The table covers 10 films with (100) faces that contain sulfur. Each row gives minimum direct gap, electron affinity and ionisation energy as calculated with HSE06@PBE, using GPAW. These values use structures that I first relax with PBEsol.

| crystal | crystal structure | film | minimum direct gap (eV) | electron affinity (eV) | ionisation energy (eV) |
|---|---|---|---|---|---|
| Te8S(100) | C2 | 14.7 Å | 0.9 | 4.0 | 4.895 |
| NaBiS2(100) | Fdd2 | 9.9 Å | 1.5 | 3.8 | 5.156 |
| GePbSeS(100) | Pmn2_1 | 8.0 Å | 1.4 | 3.6 | 5.021 |
| Al2In2S5O(100) | C2 | 18.1 Å | 1.8 | 4.5 | 6.309 |
| Zr2SO3(100) | – | 10 Å, S at the surface | 3.1 | 4.7 | 7.199 |
| Hf3S2O4(100) | – | 8 Å, S at the surface | 2.6 | 4.6 | 7.224 |
| Pb3TeSeS(100) | I4mm | 8.7 Å | 1.3 | 3.7 | 4.907 |
| ZnCd2SeS2(100) | Imm2 | 6.1 Å | 2.8 | 3.7 | 6.503 |
| In2SeS(100) | Pmn2_1 | 6.0 Å | 1.5 | 4.6 | 5.915 |
| Hf5S2O8(100) | – | 12 Å, S at the surface | 2.7 | 4.5 | 7.120 |

Zr2SO3(100) has the largest minimum direct gap in the table, 3.1 eV, and Te8S(100) the smallest, 0.9 eV. I see a tendency for the ionisation energy to be higher in crystals whose minimum direct gap is larger. Against this tendency, ZnCd2SeS2(100) has a larger minimum direct gap than Hf3S2O4(100) (2.8 eV against 2.6 eV) and yet a lower ionisation energy (6.503 eV against 7.224 eV). Of the crystals in the table, 4 contain oxygen. Their mean minimum direct gap is 2.6 eV, against 1.6 eV for the others.